# Computed ionisation energy, band gap, effective electron mass and electron affinity of selected single layers that contain sulfur

Listed below are 6 single layers that contain sulfur together with their ionisation energy, band gap, effective electron mass and electron affinity. All values were obtained from r2SCAN+rVV10 calculations performed in VASP. The geometries used here were obtained from an earlier relaxation with PBEsol.

| crystal | ionisation energy (eV) | band gap (eV) | electron mass (mₑ) | electron affinity (eV) |
|---|---|---|---|---|
| B2CS | 4.93 | 1.7 | 0.46 | 3.203 |
| GaS | 6.58 | 2.9 | 0.57 | 3.709 |
| ZrPtS4 | 6.32 | 1.4 | 0.73 | 4.899 |
| BiSbS3 | 6.06 | 1.0 | 0.18 | 5.080 |
| ZrSnS4 | 6.90 | 1.7 | 0.77 | 5.239 |
| ZrSn2S6 | 6.92 | 1.3 | 0.67 | 5.606 |

Values of the electron affinity lie between 3.203 eV, for B2CS, and 5.606 eV, for ZrSn2S6. A larger electron affinity goes, for most of the crystals, with a higher ionisation energy. BiSbS3 and GaS run against the tendency: with an electron affinity of 5.080 eV against 3.709 eV, BiSbS3 has the larger electron affinity, whereas its ionisation energy, 6.06 eV against 6.58 eV, is lower.